### Calculated mean nearest-neighbour distance and density of crystals of two elements

For 19 crystals of two elements, the table gives mean nearest-neighbour distance and density. The values come from PBE calculations that I run in GPAW 26.7.0. The column with the mean atomic mass needs no calculation beyond the formula.

```
crystal	mean atomic mass (u)	mean nearest-neighbour distance (Å)	density (g/cm³)
TiO2 (Cmc2_1)	26.62	1.820	1.79
CaH2 (Pnma)	14.03	2.291	1.96
ScP (rock salt)	37.97	2.655	3.37
Ca2Sn (Pnma)	66.29	3.221	3.44
SiGe2 (P-6m2)	57.78	2.434	4.24
ZrAl (CsCl type)	59.10	2.931	5.06
Sr2Bi (I4/mmm)	128.07	3.453	5.32
AlCu (P4/mmm)	45.26	2.630	5.51
V4C (Pm-3m)	43.16	2.153	5.70
Ga3Te4 (Fd-3m)	102.80	2.757	5.76
GeSb7 (R3m)	115.62	2.852	6.28
Al2Pb (I4/mmm)	87.05	2.969	6.41
BiSb7 (R3m)	132.66	2.951	6.78
RuSi (rock salt)	64.58	2.445	7.34
AuI (zinc blende)	161.94	2.841	7.62
Nb5Ge3 (I4/mcm)	85.30	2.672	8.44
InAg2 (P6_3/mmc)	110.19	2.832	9.31
TaCu (C2/m)	122.25	2.515	13.06
TaBi (I4_1md)	194.96	2.880	13.96
```

TaBi has the highest density in the table, 13.96 g/cm³, and TiO2 the lowest, 1.79 g/cm³. The mean atomic mass and the density mostly go together. A higher mean atomic mass usually comes with a higher density.

Sr2Bi and RuSi go against this: Sr2Bi has the higher mean atomic mass (128.07 u against 64.58 u), yet its density is lower, 5.32 g/cm³ against 7.34 g/cm³. Even with its heavier atoms, Sr2Bi has the lower density. Each atom takes up 39.976 Å³, compared with 14.614 Å³ in RuSi, and that settles it. Keep in mind that PBE tends to give slightly larger volumes than measurements do, and therefore slightly low densities.